This table covers 15 point defects in crystals that contain tantalum. Its columns give the change in volume per atom, density of states near the Fermi level and distance to the site's neighbours, computed with PBE using GPAW.

| crystal | crystal structure | defect | change in volume (%) | DOS within 0.4 eV of the Fermi level (states/eV per atom) | mean distance to neighbours (Å) |
|---|---|---|---|---|---|
| TaNbWP3 | P3m1 | Pb-doped, cell of 24 atoms | 3.65 | 0.444 | 2.7201 |
| TaNbP2 | Imm2 | 25% As | 2.58 | 0.243 | 2.5903 |
| ZrTaAlC | P-3m1 | 25% Pb | 2.48 | 0.395 | 3.1757 |
| TaP | WC type | 12.5% Te, −1.2% biaxial strain in the (0001) plane | 2.33 | 0.225 | 2.6728 |
| Ti3TaSi4 | Pmmm | 12.5% As | 1.98 | 0.577 | 2.8302 |
| TiTa2NbC4 | P2/m | 25% Hf | 1.50 | 0.319 | 2.2595 |
| TaB2 | P6/mmm | Hf-doped, +0.75% biaxial strain in the (0001) plane, cell of 24 atoms | 0.57 | 0.313 | 2.4640 |
| ZrTaCN | R3m | 14.3% Nb, +4.5% biaxial strain in the (0001) plane | 0.05 | 0.343 | 2.3154 |
| Ta2NbGe6 | C222 | Al-doped, cell of 36 atoms | -0.08 | 0.344 | 2.8020 |
| TaSi3C4 | P3m1 | Nb-doped, cell of 32 atoms | -0.09 | 0.235 | 2.0785 |
| ZrTaC2 | R-3m | Hf-doped, cell of 28 atoms | -0.18 | 0.281 | 2.3188 |
| Ta | bcc | Ti-doped, cell of 32 atoms | -0.23 | 1.347 | 2.8753 |
| TaC | rock salt | W-doped, cell of 32 atoms | -0.47 | 0.316 | 2.2271 |
| TaSiGe | P3_212 | V-doped, cell of 27 atoms | -1.09 | 0.339 | 2.7168 |
| HfTa2C3 | P-3m1 | W-doped, cell of 24 atoms | -1.62 | 0.304 | 2.2484 |

ZrTaAlC with 25% Pb has the largest distance to the site's neighbours here, 3.1757 Å. Nb-doped TaSi3C4 has the smallest, 2.0785 Å. Now compare the distance to the site's neighbours with the density of states near the Fermi level. Crystals whose distance to the site's neighbours is larger mostly have a higher density of states near the Fermi level too. This is a tendency, not a strict rule. TaP with 12.5% Te and W-doped TaC break the pattern. The distance to the site's neighbours of TaP with 12.5% Te is larger: 2.6728 Å against 2.2271 Å. But its density of states near the Fermi level is lower: 0.225 states/eV per atom against 0.316 states/eV per atom. Group the crystals. The 7 that contain carbon have a mean distance to the site's neighbours of 2.3748 Å. The remaining ones have a mean of 2.7089 Å.